The change in volume per atom and distance to the site's neighbours given below for 11 scandium-doped crystals were obtained from GFN1-xTB calculations performed with tblite 0.8.0.

| crystal | crystal structure | defect | change in volume (%) | mean distance to neighbours (Å) |
|---|---|---|---|---|
| Si4SnC5 | P3m1 | Sc-doped, cell of 40 atoms | −1.53 | 2.05 |
| TiVC2 | P4/mmm | Sc-doped, cell of 32 atoms | −0.72 | 2.14 |
| Ti | hcp | Sc-doped, cell of 36 atoms | −0.52 | 2.97 |
| Ti8C5 | R-3m | Sc-doped, cell of 26 atoms | −0.04 | 2.32 |
| TiC | rock salt | Sc-doped, cell of 32 atoms | 0.22 | 2.21 |
| VC | rock salt | Sc-doped, cell of 32 atoms | 0.24 | 2.15 |
| TiS2 | I4_1/amd | Sc-doped, cell of 24 atoms | 0.29 | 2.43 |
| W3MoS8 | P-6m2 | Sc-doped, cell of 48 atoms | 0.58 | 2.43 |
| WMoSe2S2 | P-6m2 | Sc-doped, cell of 24 atoms | 0.64 | 2.47 |
| Nb | bcc | Sc-doped, cell of 32 atoms | 0.76 | 3.01 |
| Rh | fcc | Sc-doped, cell of 27 atoms | 0.97 | 2.72 |

The change in volume per atom ranges from −1.53 % for Sc-doped Si4SnC5 to 0.97 % for Sc-doped Rh. Crystals with a larger change in volume per atom generally also have a larger distance to the site's neighbours, although the trend is not without exceptions.

A comparison of Sc-doped TiS2 and Sc-doped Ti runs against this tendency. Sc-doped TiS2 has the larger change in volume per atom of the two (0.29 % against −0.52 %), while its distance to the site's neighbours (2.43 Å) is smaller than that of Sc-doped Ti (2.97 Å). A comparison of Sc-doped VC with Sc-doped Ti8C5 gives a further counter-example. Despite its larger change in volume per atom (0.24 %, against −0.04 % for Sc-doped Ti8C5), Sc-doped VC shows a distance to the site's neighbours of 2.15 Å, which is smaller than the value of 2.32 Å obtained for Sc-doped Ti8C5. Of the crystals listed, 5 contain carbon. Their change in volume per atom averages −0.37 %, whereas the remaining crystals average 0.45 %.